### Computed net spin moments per atom of selected crystals that contain selenium

The following entries cover 6 crystals that contain selenium. Their net spin moments per atom are calculated values, obtained with HSE06 in VASP 6.6.1. The crystal structures had previously been relaxed with r2SCAN+rVV10. Mean atomic masses are derived from the formulae, not from the calculations.

```
crystal     structure  net moment per atom (μB)  mean atomic mass (u)
Ga2Fe2Se5       P-3m1                     0.889                  71.8
VCrP2Se8           C2                     0.417                  66.4
ZrCrSe4          P2/m                     0.413                  76.5
Mn2P2Se3S3         R3                     0.000                  50.5
NiPSe3            R-3                     0.000                  65.3
Ni2P2Se3S3         R3                     0.000                  51.2
```

Crystals with a larger net spin moment per atom tend to have a higher mean atomic mass as well, although the relation is not strict. One exception is Ga2Fe2Se5: its net spin moment per atom of 0.889 μB is larger than the 0.413 μB of ZrCrSe4, but its mean atomic mass, 71.8 u, is lower than that of ZrCrSe4, 76.5 u.